# Results for crystals of four elements: minimum direct gaps

The table below lists the minimum direct gaps of 11 crystals of four elements, which we calculate with PBEsol0 in the unnamed code. A relaxation with PBE provides the crystal structures used here. The column for mean atomic mass comes from the formula alone and not from the calculations.

```json
[
  {"crystal": "Li2NbVO6", "structure": "R3", "minimum direct gap (eV)": 4.877, "mean atomic mass (u)": 25.4},
  {"crystal": "Al2SiGeO7", "structure": "Cm", "minimum direct gap (eV)": 5.992, "mean atomic mass (u)": 24.2},
  {"crystal": "ZnCd2Se2S", "structure": "I-4m2", "minimum direct gap (eV)": 2.253, "mean atomic mass (u)": 80.0},
  {"crystal": "Li2TaNbO6", "structure": "R3", "minimum direct gap (eV)": 5.765, "mean atomic mass (u)": 38.4},
  {"crystal": "YAl2BiO6", "structure": "I-42m", "minimum direct gap (eV)": 4.443, "mean atomic mass (u)": 44.8},
  {"crystal": "ZnBe3Se3S", "structure": "R3m", "minimum direct gap (eV)": 4.079, "mean atomic mass (u)": 45.2},
  {"crystal": "In2SiGeO7", "structure": "Cm", "minimum direct gap (eV)": 4.622, "mean atomic mass (u)": 40.2},
  {"crystal": "Ga2SiGeO7", "structure": "Cm", "minimum direct gap (eV)": 4.973, "mean atomic mass (u)": 32.0},
  {"crystal": "ZnPb3Se3S", "structure": "R3m", "minimum direct gap (eV)": 2.630, "mean atomic mass (u)": 119.5},
  {"crystal": "Ba2ZnMoO6", "structure": "Fm-3m", "minimum direct gap (eV)": 4.318, "mean atomic mass (u)": 53.2},
  {"crystal": "Sc3AlGa2N6", "structure": "Cm", "minimum direct gap (eV)": 4.228, "mean atomic mass (u)": 32.1}
]
```

- Al2SiGeO7 has the largest minimum direct gap in the table, 5.992 eV, and ZnCd2Se2S has the smallest, 2.253 eV.
- The minimum direct gap and the mean atomic mass largely run against each other: a larger minimum direct gap usually comes with a lower mean atomic mass.
- Compared with Li2NbVO6, Li2TaNbO6 has a larger minimum direct gap, 5.765 eV against 4.877 eV, but a mean atomic mass that is higher, 38.4 u against 25.4 u.
- The mean minimum direct gap is 2.987 eV among the 3 crystals that contain selenium and 4.902 eV among the others.

Calculations of this kind do not show whether all of these crystals can be made, and some of them exist only on paper.